## Density of states near the Fermi level and Fermi velocity of crystals with the rock-salt structure

Using LDA in Elk, we calculated the density of states near the Fermi level and Fermi velocity of 6 crystals with the rock-salt structure, and the results are listed below. For the record, PBEsol was used to relax the crystal structures before these values were calculated. Mean atomic mass needs no calculation of the crystal. It is fixed by the formula.

| crystal | DOS within 0.2 eV of the Fermi level (states/eV per atom) | mean atomic mass (u) | mean Fermi velocity (×10⁵ m/s) |
|---|---|---|---|
| HfN | 0.30 | 96 | 11.0 |
| ZrN | 0.33 | 53 | 10.3 |
| ZrS | 0.62 | 62 | 8.3 |
| TiN | 0.41 | 31 | 7.3 |
| MoN | 0.81 | 55 | 6.3 |
| NbAs | 0.87 | 84 | 5.5 |

The highest density of states near the Fermi level in the table belongs to NbAs (0.87 states/eV per atom). The lowest density of states near the Fermi level belongs to HfN (0.30 states/eV per atom). On the whole, density of states near the Fermi level and Fermi velocity pull in opposite directions here: where the density of states near the Fermi level is higher, the Fermi velocity is usually lower. Counterexample: ZrS, density of states near the Fermi level 0.62 states/eV per atom, Fermi velocity 8.3 ×10⁵ m/s, against TiN, density of states near the Fermi level 0.41 states/eV per atom, Fermi velocity 7.3 ×10⁵ m/s. The density of states near the Fermi level is higher for ZrS, the Fermi velocity higher. With one element replaced by its heavier group neighbour at each step, the density of states near the Fermi level drops throughout: TiN 0.41 states/eV per atom, ZrN 0.33 states/eV per atom, HfN 0.30 states/eV per atom.